Calculated Poisson's ratio, elastic constant C44 and lattice parameter a of crystals of space group Fm-3m that contain chlorine

Each row of the table is one of 7 crystals of space group Fm-3m that contain chlorine, with its Poisson's ratio, elastic constant C44 and lattice parameter a as obtained from PBE calculations in the unnamed plane-wave code.

```
crystal,Poisson's ratio,C44 (GPa),a (Å)
Li6MnCl8,0.253,20.1,10.373
K2WCl6,0.298,7.2,10.007
Tl2WCl6,0.326,6.6,10.071
Rb2WCl6,0.289,6.2,10.223
Cs2TiCl6,0.287,4.9,10.598
Cs2WCl6,0.291,4.8,10.569
Cs2HfCl6,0.283,4.6,10.758
```

The highest Poisson's ratio in the table belongs to Tl2WCl6 (0.326), and the lowest to Li6MnCl8 (0.253). The Poisson's ratio mostly runs against the lattice parameter a, so that a larger lattice parameter a tends to come with a lower Poisson's ratio. Li6MnCl8 and Cs2TiCl6 are one counterexample. The lattice parameter a of Cs2TiCl6 (10.598 Å) is larger than that of Li6MnCl8 (10.373 Å), but the Poisson's ratio of Cs2TiCl6 (0.287) is higher than that of Li6MnCl8 (0.253). Taken together, the 4 crystals in the table that contain tungsten have a mean Poisson's ratio of 0.301. For the other crystals, the mean is 0.274. No steady trend in the Poisson's ratio is seen in the series K2WCl6 0.298, Rb2WCl6 0.289, Cs2WCl6 0.291, even though only one element is replaced by the next one down its group.